This entry lists 17 crystals of two elements together with their elastic constant C44, Young's modulus and formation energy, which I obtained from PBEsol calculations in Quantum ESPRESSO.

```
crystal     structure  C44 (GPa)  Young's modulus (GPa)  formation energy (eV/atom)
TaC         rock salt      182.1                 562.53                      −0.681
CrSi2          P6_222      160.2                 397.23                      −0.467
MnSi        CsCl type      139.7                 311.45                      −0.453
MnNi3      Cu3Au type      151.8                 277.24                      −0.089
RuO2           rutile      115.3                 262.22                      −1.127
ZnO         rock salt       84.4                 185.85                      −1.361
MoN          wurtzite       38.6                 165.03                      −0.323
Zr3Au           Pm-3n       47.3                 155.33                      −0.392
HfO2         I4_1/amd       26.3                 133.73                      −3.595
GaP       zinc blende       67.4                 132.47                      −0.408
CuAg7           Fm-3m       63.4                 112.92                       0.045
SnS         rock salt       19.5                  85.94                      −0.472
SrS         rock salt       26.2                  85.45                      −2.211
Nb7Mo          I4/mmm       15.8                  75.77                      −0.032
LiMg        CsCl type       29.4                  42.08                      −0.066
KH          rock salt       10.1                  27.48                      −0.229
Rb2S     antifluorite        6.9                  21.22                      −1.045
```

I see the Young's modulus and the elastic constant C44 rising together in most cases: a crystal with a higher Young's modulus usually has a higher elastic constant C44. MoN does not fit this: its Young's modulus is higher than that of GaP (165.03 GPa against 132.47 GPa), yet its elastic constant C44 is lower (38.6 GPa against 67.4 GPa). TaC has the highest Young's modulus in the table, 562.53 GPa, and Rb2S the lowest, 21.22 GPa.